Calculations with r2SCAN+rVV10 in VASP 6.6.1 gave the volume per atom and formation energy of 12 crystals that contain boron, which the table reports.

| crystal | structure | volume per atom (Å³) | formation energy (eV/atom) |
|---|---|---|---|
| BN | wurtzite | 5.90 | −1.41 |
| GaB5PN5 | P3m1 | 9.26 | −0.42 |
| Ga3B3AsN5 | P3m1 | 10.08 | −0.53 |
| Al3B4N7 | Cm | 10.69 | −1.10 |
| B4PN3 | Imm2 | 10.79 | −0.79 |
| AlB3P2N2 | P3m1 | 11.54 | −0.23 |
| InBPN | P3m1 | 14.82 | −0.06 |
| ScBP2 | P-3m1 | 15.04 | −0.49 |
| InBAsN | P3m1 | 16.12 | −0.10 |
| AlBAsN | Amm2 | 16.15 | −0.65 |
| InBSbN | P3m1 | 17.51 | 0.20 |
| InB2As3 | Fmm2 | 21.49 | 0.36 |

Of all entries, InB2As3 has the highest formation energy (0.36 eV/atom) and BN the lowest formation energy (−1.41 eV/atom). Crystals with a larger volume per atom tend to have a higher formation energy. AlBAsN and AlB3P2N2 depart from this tendency. The volume per atom of AlBAsN is larger (16.15 Å³ against 11.54 Å³), but its formation energy is lower (−0.65 eV/atom against −0.23 eV/atom). B4PN3 and GaB5PN5 form another exception. Of the two, B4PN3 has the larger volume per atom, 10.79 Å³ against 9.26 Å³, but its formation energy of −0.79 eV/atom is lower than the −0.42 eV/atom of GaB5PN5. Splitting the table gives 4 crystals that contain indium, with a mean formation energy of 0.10 eV/atom. The other crystals average −0.70 eV/atom. Replacing one element by the next one down its group gives the series InBPN −0.06 eV/atom, InBAsN −0.10 eV/atom, InBSbN 0.20 eV/atom. The formation energy does not change in one direction along it.